### Films with (100) faces: calculated electron affinity, minimum direct gap and ionisation energy

The table lists the electron affinity, minimum direct gap and ionisation energy of 10 films with (100) faces, calculated with HSE03 in VASP. Structure relaxation had been done separately with r2SCAN.

\begin{tabular}{lrrrrr}
\hline
crystal & crystal structure & film & electron affinity (eV) & minimum direct gap (eV) & ionisation energy (eV) \\
\hline
ZrHfTi2O8(100) & Imm2 & 10.1 Å & 4.9 & 3.0 & 7.934 \\
Ga3Sb2As(100) & I-4m2 & 6.3 Å & 4.5 & 0.8 & 4.906 \\
Sc3InN4(100) & I4/mmm & 4.5 Å & 2.3 & 2.0 & 4.309 \\
Al2Ga3As5(100) & I-4m2 & 8.0 Å & 3.9 & 2.0 & 5.446 \\
Sc5InN6(100) & C2/m & 14.3 Å & 2.8 & 1.0 & 3.766 \\
Zn2AgBO4(100) & I-42m & 4.7 Å & 4.7 & 2.3 & 7.017 \\
In5Sb3P2(100) & Imm2 & 6.6 Å & 4.4 & 0.9 & 5.129 \\
Cd5Te4Se(100) & I-4m2 & 9.1 Å & 3.8 & 1.9 & 5.722 \\
Sn4PbSe5(100) & I4/mmm & 4.2 Å & 3.4 & 1.8 & 4.969 \\
GaIn2SbAs2(100) & Imm2 & 8.6 Å & 3.7 & 1.4 & 5.130 \\
\hline
\end{tabular}

ZrHfTi2O8(100) has the largest electron affinity in the set, 4.9 eV, while Sc3InN4(100) has the smallest electron affinity, 2.3 eV. As a tendency, the ionisation energy increases with the electron affinity. Compared with Cd5Te4Se(100), Ga3Sb2As(100) goes against the tendency. Its electron affinity is larger (4.5 eV against 3.8 eV), but its ionisation energy is lower (4.906 eV against 5.722 eV). For the 4 crystals that contain indium, the mean electron affinity is 3.3 eV, against 4.2 eV for the rest.